Crystals of space group Fm-3m and their calculated mean nearest-neighbour distance and density

The table below lists the mean nearest-neighbour distance and density of 17 crystals of space group Fm-3m, all calculated with MACE-MPA-0 in MACE 0.3.16.

| crystal | mean nearest-neighbour distance (Å) | density (g/cm³) |
|---|---|---|
| Cr3Si | 2.45 | 6.7 |
| Ca2AlSbO6 | 2.08 | 4.6 |
| Mn3Al | 2.49 | 6.7 |
| Rb2PtCl6 | 2.65 | 3.5 |
| AlNi3 | 2.45 | 7.4 |
| Sr2VInO6 | 2.11 | 5.5 |
| Sr2NbGaO6 | 2.16 | 5.6 |
| BaBiO3 | 2.40 | 7.6 |
| K2YAgBr6 | 3.04 | 3.5 |
| La2ScInO6 | 2.21 | 6.3 |
| Cs2InAuBr6 | 3.02 | 5.0 |
| Sr2CrFeSe6 | 2.67 | 5.2 |
| TaAg3 | 2.84 | 11.9 |
| Sr2ZnMoO6 | 2.13 | 5.5 |
| Co9S8 | 2.15 | 5.5 |
| La2ZrZnO6 | 2.20 | 6.5 |
| ScHg2SbO6 | 2.16 | 8.3 |

No consistent trend links the density to the mean nearest-neighbour distance in these data.